# Films that contain cobalt: density of states near the Fermi level and maximum atomic spin moment

For 10 films that contain cobalt, r2SCAN+rVV10 calculations in the unnamed plane-wave code yield the density of states near the Fermi level and maximum atomic spin moment shown in the table. We relax all structures with PBE before these calculations.

```json
[
  {"crystal": "Al2CoRh(110)", "crystal structure": "P4/mmm", "film": "6.2 Å", "DOS within 0.2 eV of the Fermi level (states/eV per atom)": 0.355, "max. spin moment of an atom (μB)": 1.1},
  {"crystal": "ScTaCo2(110)", "crystal structure": "P4/mmm", "film": "13.1 Å", "DOS within 0.2 eV of the Fermi level (states/eV per atom)": 0.538, "max. spin moment of an atom (μB)": 1.4},
  {"crystal": "Co3Ge2(11-20)", "crystal structure": "P-6m2", "film": "7.9 Å", "DOS within 0.2 eV of the Fermi level (states/eV per atom)": 0.723, "max. spin moment of an atom (μB)": 1.7},
  {"crystal": "TaCo2(10-10)", "crystal structure": "P6_3/mmc", "film": "12.4 Å", "DOS within 0.2 eV of the Fermi level (states/eV per atom)": 1.291, "max. spin moment of an atom (μB)": 1.8},
  {"crystal": "Co2PdPt(110)", "crystal structure": "Pmmm", "film": "6.5 Å", "DOS within 0.2 eV of the Fermi level (states/eV per atom)": 0.898, "max. spin moment of an atom (μB)": 2.2},
  {"crystal": "GaCoAgO3(100)", "crystal structure": "Pmn2_1", "film": "6.0 Å", "DOS within 0.2 eV of the Fermi level (states/eV per atom)": 0.140, "max. spin moment of an atom (μB)": 2.4},
  {"crystal": "Fe2CoNi(010)", "crystal structure": "Cm", "film": "5.0 Å", "DOS within 0.2 eV of the Fermi level (states/eV per atom)": 0.802, "max. spin moment of an atom (μB)": 3.2},
  {"crystal": "FeCoNi(11-20)", "crystal structure": "P3m1", "film": "6.3 Å", "DOS within 0.2 eV of the Fermi level (states/eV per atom)": 0.856, "max. spin moment of an atom (μB)": 3.2},
  {"crystal": "LuMnCoSi2(100)", "crystal structure": "I-4m2", "film": "7.7 Å", "DOS within 0.2 eV of the Fermi level (states/eV per atom)": 0.528, "max. spin moment of an atom (μB)": 3.4},
  {"crystal": "MnCo2Ni(110)", "crystal structure": "Pmm2", "film": "8.2 Å", "DOS within 0.2 eV of the Fermi level (states/eV per atom)": 0.794, "max. spin moment of an atom (μB)": 3.8}
]
```

TaCo2(10-10) has the highest density of states near the Fermi level in the table, at 1.291 states/eV per atom, and GaCoAgO3(100) the lowest, at 0.140 states/eV per atom. These results do not tie the density of states near the Fermi level to the maximum atomic spin moment in any consistent way.